**Crystals of space group Pm, minimum direct gaps**

For 12 crystals of space group Pm I computed the minimum direct gaps using G0W0@PBE as implemented in VASP 6.6.1. The values are collected below. The crystal structures were relaxed beforehand with PBEsol, not with the method used here. I did not calculate the mean atomic mass. It comes from the chemical formula alone.

| crystal | mean atomic mass (u) | minimum direct gap (eV) |
|---|---|---|
| ZnBe3O4 | 19.55 | 6.1 |
| ScAl3O6 | 22.19 | 5.7 |
| HfTi3O8 | 37.51 | 5.3 |
| GaAl3N4 | 25.84 | 5.0 |
| Si2GeSnO8 | 31.29 | 4.5 |
| AlGa2BN4 | 29.16 | 3.9 |
| Be3CdO4 | 25.43 | 3.4 |
| Ga4SeS3 | 56.76 | 2.9 |
| CdSnH2O4 | 37.14 | 2.6 |
| MgScGaSnN4 | 39.22 | 2.2 |
| AlGaAsP | 50.65 | 2.0 |
| AlIn3N4 | 53.43 | 0.9 |

ZnBe3O4 has the largest minimum direct gap in the table, 6.1 eV, and AlIn3N4 the smallest, 0.9 eV. Crystals with a higher mean atomic mass mostly have a smaller minimum direct gap, though not without exceptions. An exception I find is HfTi3O8, whose mean atomic mass (37.51 u) is higher than that of Be3CdO4 (25.43 u) while its minimum direct gap (5.3 eV) is larger than that of Be3CdO4 (3.4 eV). I see the same kind of exception for Ga4SeS3 and MgScGaSnN4. With 56.76 u, Ga4SeS3 has a higher mean atomic mass than MgScGaSnN4 with 39.22 u, but its minimum direct gap of 2.9 eV is larger than the 2.2 eV of MgScGaSnN4. The mean atomic mass hardly differs between HfTi3O8 (37.51 u) and CdSnH2O4 (37.14 u), while the minimum direct gap does, 5.3 eV against 2.6 eV.